Table of density and volume per atom for crystals of space group P-6m2

For 8 crystals of space group P-6m2 we computed the density and volume per atom at the PW91 level in Quantum ESPRESSO. The results are given in the following table. We list the mean atomic mass for reference. It is taken from the formula rather than computed.

| crystal | mean atomic mass (u) | density (g/cm³) | volume per atom (Å³) |
|---|---|---|---|
| CsSr2AsCl2 | 76 | 3.59 | 35.03 |
| ZrHfC2 | 73 | 9.53 | 12.80 |
| BaLiAs | 73 | 4.45 | 27.24 |
| Na6BiP | 47 | 2.80 | 28.05 |
| Zr2WMoN4 | 65 | 8.32 | 12.93 |
| Na6BiSb | 59 | 3.14 | 31.03 |
| ZrTaC2 | 74 | 10.22 | 12.03 |
| TaInS2 | 90 | 6.94 | 21.54 |

Broadly speaking, the crystals whose volume per atom is larger are the ones whose density is lower. One exception is CsSr2AsCl2 compared with Na6BiP: CsSr2AsCl2 has the larger volume per atom of the two (35.03 Å³ against 28.05 Å³), yet its density is higher (3.59 g/cm³ against 2.80 g/cm³). Although each atom in CsSr2AsCl2 takes up more room than in Na6BiP, CsSr2AsCl2 is denser, because its mean atomic mass is higher: 76 u compared with 47 u. The mean volume per atom is 12.59 Å³ for the group of 3 crystals that contain zirconium, against 28.58 Å³ outside that group. The largest volume per atom in the table belongs to CsSr2AsCl2 (35.03 Å³), and the smallest to ZrTaC2 (12.03 Å³).

Volumes from PW91 tend to come out a little larger than measured ones, which makes the densities a little too low.